# Films that contain germanium and their calculated mean nearest-neighbour distance, work function and density of states near the Fermi level

The table gives the mean nearest-neighbour distance, work function and density of states near the Fermi level calculated for 8 films that contain germanium. The calculations were performed with the unnamed code at the r2SCAN level.

| crystal | crystal structure | film | mean nearest-neighbour distance (Å) | work function (eV) | DOS within 0.2 eV of the Fermi level (states/eV per atom) |
|---|---|---|---|---|---|
| Cu2GeTe3(010) | Imm2 | 12.6 Å | 2.527 | 4.67 | 0.2 |
| Pd4Si3Ge(001) | – | 12 Å, Ge at the surface | 2.425 | 4.57 | 0.4 |
| Cu3Ge(10-11) | P6_3/mmc | 12.2 Å | 2.489 | 4.51 | 0.3 |
| TaGeAs(0001) | – | 9 Å, As at the surface | 2.639 | 4.49 | 0.4 |
| TaSiGe(0001) | – | 9 Å, Si at the surface | 2.532 | 4.48 | 0.5 |
| Zr6GeBi2(10-10) | P-62m | 13.2 Å | 2.848 | 3.73 | 0.8 |
| Y2Ni2Ge(100) | Immm | 6.1 Å | 2.550 | 3.43 | 0.7 |
| LaCo2Ge(11-20) | R-3m | 4.0 Å | 2.289 | 3.29 | 0.9 |

Crystals with a larger work function tend to have a lower density of states near the Fermi level. An exception is found for Pd4Si3Ge(001) and Cu3Ge(10-11). The work function of Pd4Si3Ge(001) is larger (4.57 eV against 4.51 eV), yet its density of states near the Fermi level is higher (0.4 states/eV per atom against 0.3 states/eV per atom). Among the crystals considered, LaCo2Ge(11-20) has the highest density of states near the Fermi level, at 0.9 states/eV per atom, while the lowest density of states near the Fermi level, 0.2 states/eV per atom, is obtained for Cu2GeTe3(010).